### Computed volume per atom and lattice parameter c of crystals with the rutile structure

We calculated volume per atom and lattice parameter c for 8 crystals with the rutile structure. The method was PET-OMAD-S, and the program was UPET 0.3.1.

| crystal | volume per atom (Å³) | c (Å) |
|---|---|---|
| Cs2O | 34.1 | 4.235 |
| CaBr2 | 32.7 | 4.328 |
| CaCl2 | 27.7 | 4.146 |
| RuPb2 | 25.6 | 3.322 |
| GeSe2 | 23.3 | 3.711 |
| Na2O | 16.6 | 3.615 |
| CdF2 | 15.3 | 3.509 |
| ZrO2 | 12.7 | 3.237 |

For the volume per atom, ZrO2 marks the low end of the table and Cs2O the high end. Crystals with a larger lattice parameter c mostly have a larger volume per atom as well. The tendency does not hold for Na2O and RuPb2. Na2O has a larger lattice parameter c (3.615 Å vs. 3.322 Å). Its volume per atom is nonetheless smaller (16.6 Å³ vs. 25.6 Å³).